# Data set of crystals that contain antimony: formation energy and effective hole mass

This table lists the formation energy and effective hole mass of 9 crystals that contain antimony. All values were calculated with PBEsol in GPAW.

```
crystal	formation energy (eV/atom)	hole mass (mₑ)
Al2GaInSb4 (P1)	-0.110	0.09
LiBeSb (P4/nmm)	-0.234	0.23
Al3In3Sb2As2P2 (Cm)	-0.239	0.18
Al2SbAs (Ima2)	-0.244	0.20
Al6SbAs3P2 (P31m)	-0.414	0.32
LiSbTe2 (Fd-3m)	-0.441	0.40
Co4Sb3AsS4 (R3)	-0.487	0.50
Co2SbAsS2 (P2_1)	-0.503	0.49
NaLi2Sb (Heusler)	-0.589	0.24
```

The effective hole mass and the formation energy mostly move in opposite directions: a larger effective hole mass usually comes with a lower formation energy. LiSbTe2 and NaLi2Sb go against this tendency. LiSbTe2 has the larger effective hole mass of the two (0.40 mₑ against 0.24 mₑ), yet its formation energy (-0.441 eV/atom) is higher than that of NaLi2Sb (-0.589 eV/atom). If you separate the 4 crystals that contain aluminium from the others, their mean formation energy is -0.252 eV/atom, against -0.451 eV/atom for the remainder. The formation energy ranges from -0.589 eV/atom for NaLi2Sb to -0.110 eV/atom for Al2GaInSb4.